**The band gap, ionisation energy and electron affinity of films with (010) faces that contain arsenic**

For this comparison I took 10 films with (010) faces that contain arsenic and calculated their band gap, ionisation energy and electron affinity with HSE06@PBE, using GPAW. The geometries were relaxed beforehand, using PBE.

| crystal | crystal structure | film | band gap (eV) | ionisation energy (eV) | electron affinity (eV) |
|---|---|---|---|---|---|
| AlGa3AsP3(010) | Cm | 3.9 Å | 2.6 | 6.1 | 3.437 |
| AlIn2As2P(010) | Cm | 4.2 Å | 2.5 | 5.8 | 3.332 |
| MgSiAs2(010) | Pna2_1 | 4.2 Å | 2.1 | 6.0 | 3.904 |
| AlGaInAs3(010) | – | 10 Å, As at the surface | 1.4 | 5.3 | 3.900 |
| AlGaIn2As4(010) | Cm | 10.5 Å | 1.4 | 5.4 | 3.953 |
| Al4SbAs3(010) | Cm | 10.4 Å | 1.3 | 5.5 | 4.218 |
| Al2GaSbAs2(010) | – | 12 Å, Sb at the surface | 1.2 | 4.9 | 3.765 |
| AlGaSbAs(010) | Cm | 6.3 Å | 1.2 | 5.4 | 4.283 |
| BaGa2As2(010) | P2_1/c | 20.2 Å | 1.1 | 4.5 | 3.383 |
| Ca4LiGaAs4(010) | Cm | 6.4 Å | 0.9 | 4.0 | 3.017 |

The ionisation energy and the band gap largely move in step: the higher the one, the larger the other, as a rule. The rule does not hold for Al4SbAs3(010) compared with AlGaInAs3(010). Its ionisation energy is higher (5.5 eV versus 5.3 eV), but its band gap is smaller (1.3 eV versus 1.4 eV).